## Table of minimum direct gaps: crystals of three elements

HSE06 calculations in the unnamed code gave the minimum direct gaps listed here for 14 crystals of three elements. Structures: relaxed with PBEsol before these calculations. The column of mean atomic mass is taken from the formula alone.

| crystal | minimum direct gap (eV) | mean atomic mass (u) |
|---|---|---|
| Pb2Bi2Te5 (Cm) | 0.42 | 163.37 |
| Pb2SeS (R-3m) | 0.66 | 131.36 |
| Ga4InAs5 (R3m) | 0.86 | 76.83 |
| CdWF6 (R-3) | 0.87 | 51.28 |
| FeSbTe (P2_1/c) | 1.07 | 101.73 |
| Zn2CdO3 (P3m1) | 1.40 | 48.53 |
| Sc6AlN7 (C2/m) | 1.78 | 28.20 |
| BiVO4 (P4/nbm) | 2.35 | 53.99 |
| InHO2 (Pa-3) | 3.36 | 36.96 |
| MgZn3S4 (P3m1) | 3.59 | 43.59 |
| KNbO3 (P4mm) | 3.81 | 36.00 |
| BaSrO4 (I422) | 4.24 | 48.16 |
| SiGeO4 (Cmmm) | 5.09 | 27.45 |
| MgHfO3 (R3c) | 6.94 | 50.16 |

Broadly, mean atomic mass and minimum direct gap run opposite, so a higher mean atomic mass usually means a smaller minimum direct gap. MgHfO3 goes against this: its mean atomic mass is higher than that of Sc6AlN7 (50.16 u against 28.20 u), yet its minimum direct gap is larger (6.94 eV against 1.78 eV). Zn2CdO3 and BaSrO4 almost match in mean atomic mass (48.53 u against 48.16 u). Their minimum direct gaps, 1.40 eV and 4.24 eV, do not.